This page gives calculated Fermi velocity, mean nearest-neighbour distance and density for 9 crystals that contain aluminium. The calculations were done in GPAW 26.7.0 at the r2SCAN level.

```
crystal	mean Fermi velocity (×10⁵ m/s)	mean nearest-neighbour distance (Å)	density (g/cm³)
Ca2LiAl (Heusler)	3.7	3.302	1.709
TaAl2 (fluorite)	3.8	2.704	6.410
AlMo3 (Immm)	3.9	2.657	8.486
CaAl2 (P6/mmm)	7.8	2.850	2.267
BaAlGa (P-6m2)	3.4	2.951	4.276
TaAlNiAg (F-43m)	4.6	2.693	10.339
Al2PN (P-3m1)	10.4	2.204	3.511
Al2CoPt (Heusler)	9.8	2.579	9.687
Al2Ni (Immm)	7.4	2.535	4.757
```

On the whole, the mean nearest-neighbour distance and the Fermi velocity move in opposite directions: a larger mean nearest-neighbour distance tends to come with a lower Fermi velocity. CaAl2 and AlMo3 go the other way. Although the mean nearest-neighbour distance of CaAl2 (2.850 Å) is larger than that of AlMo3 (2.657 Å), the Fermi velocity of CaAl2 (7.8 ×10⁵ m/s) is higher than that of AlMo3 (3.9 ×10⁵ m/s). In terms of Fermi velocity, BaAlGa sits at the low end with 3.4 ×10⁵ m/s and Al2PN at the high end with 10.4 ×10⁵ m/s.